**Computed mean nearest-neighbour distance and bulk modulus for crystals of 5 elements**

Calculations with SevenNet-0 in SevenNet 0.13.0 have now been completed for 15 crystals of 5 elements, and the table presents the resulting mean nearest-neighbour distance and bulk modulus.

```
crystal,structure,mean nearest-neighbour distance (Å),bulk modulus (GPa)
Be2Fe2CoNiSi2,P-4m2,2.33,195
FeCoNi2PdPt3,Pmm2,2.56,193
Sc4GaInBi2N8,Cmmm,2.25,184
Sc2AlGa4InO12,P1,1.90,141
ZrTiTaNiSi4,Pm,2.41,133
YInSiGeO7,P1,1.79,126
In4Ni5Cu2Ag2Pd3,Cm,2.64,123
BaSrCuWO6,I-4,2.12,112
LaMnCuIr2As12,P-1,2.48,109
AlInB4As2P4,P-4m2,2.09,102
ScAlGaInSe6,Cm,2.54,35
Al3GaTe2Se2S2,P1,2.39,20
ScBiSb2Te4Se2,Pm,2.86,12
Li2SeC2SN2,P1,1.51,11
Sc2GaSbTe5Se,Pm,2.81,9
```

Of the crystals in the table, ScBiSb2Te4Se2 has the largest mean nearest-neighbour distance, at 2.86 Å, and Li2SeC2SN2 the smallest, at 1.51 Å. A comparison of bulk modulus and mean nearest-neighbour distance across the table reveals no clear trend.